# Table: band gaps of crystals that contain phosphorus

Below are 10 crystals that contain phosphorus. Their band gaps come from calculations with MN12-SX, run in VASP 6.6.1. Before these calculations, each structure had been relaxed with r2SCAN. One column needs no calculation at all. The mean atomic mass comes straight from the chemical formula.

```
crystal            band gap (eV)  mean atomic mass (u)
GaInP2 (P4/mmm)              0.0                    62
Ga3InP4 (Pm-3m)              0.0                    56
GaP (rock salt)              0.0                    50
GaIn3P4 (Pm-3m)              0.0                    67
Al2Ga2InP5 (Imm2)            2.1                    46
GaP (zinc blende)            2.2                    50
AlPSe4 (I-4)                 2.4                    62
AlPS4 (I-4)                  3.7                    31
Zn2PN3 (Cmc2_1)              4.0                    34
AlPO4 (I-4)                  7.2                    20
```

Down the group, the band gap decreases at every step: AlPO4 7.2 eV, AlPS4 3.7 eV, AlPSe4 2.4 eV. Most crystals with a higher mean atomic mass have a smaller band gap. This is a tendency, not a strict rule.

Not every pair fits. Compare AlPSe4 (mean atomic mass 62 u, band gap 2.4 eV) with GaP (rock salt) (mean atomic mass 50 u, band gap 0.0 eV). The mean atomic mass is higher for AlPSe4, and yet the band gap is larger. Averaged over the 6 crystals that contain gallium, the band gap is 0.7 eV. Averaged over all other crystals, it is 4.3 eV.